The following table reports calculated distance to the site's neighbours and change in volume per atom for 12 aluminium-doped crystals, obtained with EAM in LAMMPS.

| crystal | crystal structure | defect | mean distance to neighbours (Å) | change in volume (%) |
|---|---|---|---|---|
| Fe2Co3Ni3 | P-4m2 | Al-doped, cell of 32 atoms | 2.56 | 1.245 |
| Cu | fcc | Al-doped, cell of 27 atoms | 2.59 | 1.280 |
| Au | fcc | Al-doped, cell of 27 atoms | 2.89 | 0.051 |
| CoNiCu2 | Cm | Al-doped, cell of 24 atoms | 2.57 | 1.505 |
| Ag | fcc | Al-doped, cell of 27 atoms | 2.89 | −0.209 |
| Au2Pb | cubic Laves | Al-doped, cell of 24 atoms | 3.28 | −1.534 |
| TiPt3 | Cu3Au type | Al-doped, cell of 32 atoms | 2.81 | 0.112 |
| Pd | fcc | Al-doped, cell of 27 atoms | 2.76 | 0.434 |
| FeCo | R-3m | Al-doped, cell of 32 atoms | 2.58 | 1.326 |
| NiCu | P4/mmm | Al-doped, cell of 32 atoms | 2.57 | 1.151 |
| TaCo2 | P6_3/mmc | Al-doped, cell of 36 atoms | 2.46 | 1.249 |
| W | bcc | Al-doped, cell of 32 atoms | 2.75 | 0.520 |

With a distance to the site's neighbours of 3.28 Å, Al-doped Au2Pb stands at the upper end of the range, while Al-doped TaCo2, at 2.46 Å, marks the lower end. For the majority of entries, a crystal whose distance to the site's neighbours is larger than that of another has a smaller change in volume per atom.

This trend is not without exceptions. Al-doped FeCo has a larger distance to the site's neighbours than Al-doped Fe2Co3Ni3 (2.58 Å against 2.56 Å), yet its change in volume per atom is larger (1.326 % against 1.245 %). A mean distance to the site's neighbours of 2.54 Å is found for the 4 crystals that contain cobalt, and one of 2.82 Å for all others.